## Densities of states near the Fermi level of crystals that contain niobium

For 11 crystals that contain niobium, the densities of states near the Fermi level were calculated with PBEsol in Quantum ESPRESSO and collected in the table below. The crystal structures had been relaxed with PBE before these calculations. No calculation was needed for the mean atomic mass, which followed from the formula.

```
crystal             DOS within 0.2 eV of the Fermi level (states/eV per atom)  mean atomic mass (u)
TiNbCN (R3m)                                                            0.349                  41.7
TiNbSiC (R3m)                                                           0.614                  45.2
NbRu3 (Cu3Au type)                                                      1.147                  99.0
Nb3Al3Ru2 (Pmm2)                                                        0.596                  70.2
Li2NbOsO6 (R3)                                                          0.439                  39.3
Sr2TiNbO6 (I4/m)                                                        0.221                  41.2
ZrNb2WN4 (Cm)                                                           0.279                  64.6
NbW (Cmmm)                                                              0.656                 138.4
NbMnO4 (I-4m2)                                                          0.253                  35.3
BaNb2PbO6 (P4/mmm)                                                      0.299                  62.6
NbMo (CsCl type)                                                        0.583                  94.4
```

The density of states near the Fermi level ranged from 0.221 states/eV per atom for Sr2TiNbO6 to 1.147 states/eV per atom for NbRu3. A higher mean atomic mass tended to go with a higher density of states near the Fermi level in this table. An example that did not follow was ZrNb2WN4 against Li2NbOsO6. The mean atomic mass was 64.6 u for ZrNb2WN4 and 39.3 u for Li2NbOsO6, yet the density of states near the Fermi level of ZrNb2WN4 (0.279 states/eV per atom) was lower than that of Li2NbOsO6 (0.439 states/eV per atom). Another exception was found for NbMo, which had a higher mean atomic mass than TiNbSiC (94.4 u and 45.2 u) but a density of states near the Fermi level that was lower (0.583 states/eV per atom and 0.614 states/eV per atom). The 4 crystals that contain oxygen had a mean density of states near the Fermi level of 0.303 states/eV per atom, the others one of 0.603 states/eV per atom.